### Crystals of four elements: density and formation energy

The table lists the density and formation energy of 17 crystals of four elements. All values were calculated with OFR2 in VASP 6.6.1.

```
crystal	density (g/cm³)	formation energy (eV/atom)
Ba2NbAlO6 (Fm-3m)	6.5	-3.1005
Ba3CaRu2O9 (P-3m1)	6.5	-2.2333
TiGeN2O (Cc)	3.6	-1.2800
Ba3CaRu2S9 (P-3m1)	4.6	-1.1928
Ba3CaRu2Se9 (P-3m1)	5.8	-1.0286
BaIn2AuGe (I4mm)	8.4	-0.5771
NiPtSiGe (Pmn2_1)	10.4	-0.4759
CoNiIrSi6 (P3m1)	6.5	-0.4442
TlCd2AgSe4 (I-42m)	6.2	-0.4283
CoNiPtSi6 (P3m1)	6.5	-0.4230
Ga3BP2N2 (P-4m2)	4.8	-0.3920
In3AgAs2Te2 (P-4m2)	5.8	-0.3025
BeCu2GeTe4 (I-4)	6.0	-0.1795
CdAu2SnTe4 (I-42m)	7.3	-0.1560
Ag2HgSiTe4 (I-42m)	6.4	-0.0972
In3BP2N2 (P-4m2)	5.5	-0.0647
Fe2Ni2Ir5Si (P4/mmm)	16.3	-0.0146
```

The formation energy and the density show no clear relation in this table. At one end of the formation energy column stands Fe2Ni2Ir5Si with -0.0146 eV/atom. At the other end stands Ba2NbAlO6 with -3.1005 eV/atom.

The 3 crystals that contain oxygen have a mean formation energy of -2.2046 eV/atom. For the others, the mean is -0.4126 eV/atom. In the series Ba3CaRu2O9 -2.2333 eV/atom, Ba3CaRu2S9 -1.1928 eV/atom, Ba3CaRu2Se9 -1.0286 eV/atom, only one element changes, moving down its group, and the formation energy increases every time.

Whether all of these crystals can be made is not answered by such calculations. Some exist only on paper.